This brief covers 11 crystals that contain lead. The volume per atom and density in the table come from my PBEsol+D3(BJ) calculations in GPAW. The mean atomic mass is not a calculated result. It follows directly from the formula.

```json
[
  {"crystal": "GePbC2", "structure": "P-4m2", "volume per atom (Å³)": 14.471, "density (g/cm³)": 8.72, "mean atomic mass (u)": 76.0},
  {"crystal": "PbO", "structure": "rock salt", "volume per atom (Å³)": 16.831, "density (g/cm³)": 11.01, "mean atomic mass (u)": 111.6},
  {"crystal": "ZnPbS2", "structure": "R-3m", "volume per atom (Å³)": 19.584, "density (g/cm³)": 7.14, "mean atomic mass (u)": 84.2},
  {"crystal": "MgPbS2", "structure": "R-3m", "volume per atom (Å³)": 20.715, "density (g/cm³)": 5.92, "mean atomic mass (u)": 73.9},
  {"crystal": "Al2Pb", "structure": "CdI2 type", "volume per atom (Å³)": 20.956, "density (g/cm³)": 6.90, "mean atomic mass (u)": 87.1},
  {"crystal": "CdPbS2", "structure": "R-3m", "volume per atom (Å³)": 21.687, "density (g/cm³)": 7.35, "mean atomic mass (u)": 95.9},
  {"crystal": "HgPbS2", "structure": "R-3m", "volume per atom (Å³)": 22.077, "density (g/cm³)": 8.87, "mean atomic mass (u)": 118.0},
  {"crystal": "ZnPbAsP", "structure": "P3m1", "volume per atom (Å³)": 23.758, "density (g/cm³)": 6.61, "mean atomic mass (u)": 94.6},
  {"crystal": "Pb2SbI", "structure": "P3m1", "volume per atom (Å³)": 37.720, "density (g/cm³)": 7.30, "mean atomic mass (u)": 165.8},
  {"crystal": "SrPbAsBr", "structure": "Pmm2", "volume per atom (Å³)": 40.252, "density (g/cm³)": 4.64, "mean atomic mass (u)": 112.4},
  {"crystal": "SrPbAsI", "structure": "Pmm2", "volume per atom (Å³)": 43.171, "density (g/cm³)": 4.78, "mean atomic mass (u)": 124.2}
]
```

Of all entries, SrPbAsI shows the largest volume per atom, 43.171 Å³. At the other end is GePbC2, with 14.471 Å³. The mean atomic mass and the volume per atom tend to rise together in this table. Compare PbO with Al2Pb: PbO has the higher mean atomic mass (111.6 u versus 87.1 u), but a volume per atom (16.831 Å³) that is smaller than that of Al2Pb (20.956 Å³). The 3 crystals that contain arsenic have a mean volume per atom of 35.727 Å³. The others average 21.755 Å³.